**Crystals that contain sulfur: density, minimum direct gap and mean nearest-neighbour distance**

Calculations with r2SCAN in VASP 6.6.1 supply the density, minimum direct gap and mean nearest-neighbour distance of 16 crystals that contain sulfur, and these values make up the table below.

```
crystal     structure  density (g/cm³)  minimum direct gap (eV)  mean nearest-neighbour distance (Å)
Cd8TeSe3S4       P3m1            5.187                    0.264                                2.596
TlSbS2           R-3m            6.250                    0.342                                2.877
TaTlS3           Pnma            6.732                    0.751                                2.511
Tl3AsSe2S          Cm            7.089                    0.973                                2.647
GaCd2CuS4       I-42m            4.618                    0.984                                2.365
ZrSnS4          P-4m2            3.933                    1.287                                2.561
ZrS2           P2_1/c            4.155                    1.301                                2.547
CaCo2S4        spinel            3.682                    1.318                                2.356
Al3CuAs2S2      P-4m2            3.627                    1.641                                2.357
Zn3CdSeS3        P3m1            4.616                    1.976                                2.363
AlAgS2          P-4m2            3.910                    2.089                                2.341
Na2HgS2        I4/mmm            4.005                    2.157                                2.535
K6ZnS4         P6_3mc            2.244                    2.396                                2.819
MgZn3SeS3        P3m1            3.889                    2.412                                2.356
MgScS2I         I-4m2            3.217                    2.518                                2.563
K3AsS4          I-42m            1.880                    2.653                                2.540
```

A general tendency may be observed here: the higher the density, the smaller, as a rule, the minimum direct gap. One exception is Na2HgS2. Its density of 4.005 g/cm³ exceeds the 3.682 g/cm³ of CaCo2S4, while its minimum direct gap, at 2.157 eV, is larger than that of CaCo2S4, at 1.318 eV. Consider, too, Tl3AsSe2S and Cd8TeSe3S4. Here Tl3AsSe2S has the higher density, 7.089 g/cm³ against 5.187 g/cm³, while its minimum direct gap of 0.973 eV is larger than that of Cd8TeSe3S4 (0.264 eV). The density hardly distinguishes GaCd2CuS4 (4.618 g/cm³) from Zn3CdSeS3 (4.616 g/cm³). The minimum direct gap, however, does: 0.984 eV for GaCd2CuS4, 1.976 eV for Zn3CdSeS3. The mean minimum direct gap is 0.689 eV among the 3 crystals that contain thallium and 1.769 eV among the rest.